### Crystals of space group R-3c that contain oxygen: mean nearest-neighbour distance and density

What follows is a table of 7 crystals of space group R-3c that contain oxygen. The mean nearest-neighbour distance and density in it were calculated at the SevenNet-l3i5 level with SevenNet. Only the mean atomic mass is not a result of the calculations, since it is just the formula weight divided by the number of atoms.

| crystal | mean nearest-neighbour distance (Å) | density (g/cm³) | mean atomic mass (u) |
|---|---|---|---|
| Sr4PtO6 | 2.274 | 6.3 | 58.3 |
| LaTiO3 | 2.104 | 6.3 | 47.0 |
| LiZn3SbO6 | 2.008 | 5.3 | 38.3 |
| LiOsO3 | 1.934 | 8.0 | 49.0 |
| AgPO3 | 1.916 | 6.6 | 37.4 |
| MnBO3 | 1.524 | 4.0 | 22.7 |
| MgCO3 | 1.464 | 2.9 | 16.9 |

In this set, Sr4PtO6 has the largest mean nearest-neighbour distance, 2.274 Å, and MgCO3 the smallest, 1.464 Å. There is a general tendency for the mean nearest-neighbour distance to be larger when the mean atomic mass is higher, but it is a tendency, not a strict rule. Compare LiOsO3 with LaTiO3. Although LiOsO3 has the higher mean atomic mass, 49.0 u against 47.0 u, its mean nearest-neighbour distance of 1.934 Å is smaller than that of LaTiO3, 2.104 Å.